# Table of density of states near the Fermi level and formation energy for crystals of space group P3m1

The table covers 14 crystals of space group P3m1. Their density of states near the Fermi level and formation energy were obtained from calculations with PBEsol in GPAW.

| crystal | DOS within 0.2 eV of the Fermi level (states/eV per atom) | formation energy (eV/atom) |
|---|---|---|
| SrCd2SbP | 0.0 | -0.53 |
| Al3NiAg | 0.2 | -0.33 |
| Al2GaNi2 | 0.3 | -0.57 |
| GaSb2AsP2 | 0.3 | 0.14 |
| Ta2NbMoP4 | 0.3 | -0.97 |
| AgAu2Sn2 | 0.4 | -0.08 |
| GaAgTeSe | 0.4 | -0.16 |
| PdPtPbSb | 0.5 | -0.36 |
| HfTiVN3 | 0.5 | -1.60 |
| Al3FePt4 | 0.5 | -0.52 |
| BaSrAlGa3 | 0.6 | -0.42 |
| Mn2TeS | 0.7 | -0.03 |
| TiTaCN | 0.7 | -0.84 |
| RuRe | 0.8 | -0.06 |

There is no clear relation between density of states near the Fermi level and formation energy in this table.